## Calculated surface energy, band gap and mean nearest-neighbour distance of films with (110) faces

Calculations with r2SCAN in VASP gave the surface energy, band gap and mean nearest-neighbour distance of 9 films with (110) faces. These values are collected in the table.

\begin{tabular}{lrrrrr}
\hline
crystal & crystal structure & film & surface energy (J/m²) & band gap (eV) & mean nearest-neighbour distance (Å) \\
\hline
PbS(110) & rock salt & 6.3 Å & 0.657 & 0.0 & 2.90 \\
HfSnO4(110) & I4\_1md & 7.3 Å & 1.526 & 2.9 & 2.00 \\
ZrSeS(110) & Imma & 10.7 Å & 0.505 & 0.9 & 2.52 \\
SiGeO4(110) & I4\_1md & 6.5 Å & 1.224 & 3.7 & 1.76 \\
AlN(110) & rock salt & 10.0 Å & 3.567 & 1.5 & 1.96 \\
ZrCoSb(110) & half-Heusler & 4.3 Å & 1.746 & 0.3 & 2.39 \\
SnSe(110) & rock salt & 14.7 Å & 0.344 & 0.0 & 2.88 \\
SrF2(110) & fluorite & 16.3 Å & 0.650 & 6.3 & 2.47 \\
InAs(110) & zinc blende & 4.3 Å & 0.472 & 1.9 & 2.59 \\
\hline
\end{tabular}

- The surface energy tends to fall as the mean nearest-neighbour distance rises. It is mostly lower where the mean nearest-neighbour distance is larger.
- PbS(110) and ZrSeS(110) break the tendency. With 2.90 Å, the mean nearest-neighbour distance of PbS(110) is larger than the 2.52 Å of ZrSeS(110). Its surface energy, 0.657 J/m², is higher than the 0.505 J/m² of ZrSeS(110).
- AlN(110) has the highest surface energy in the table, at 3.567 J/m². SnSe(110) has the lowest, at 0.344 J/m².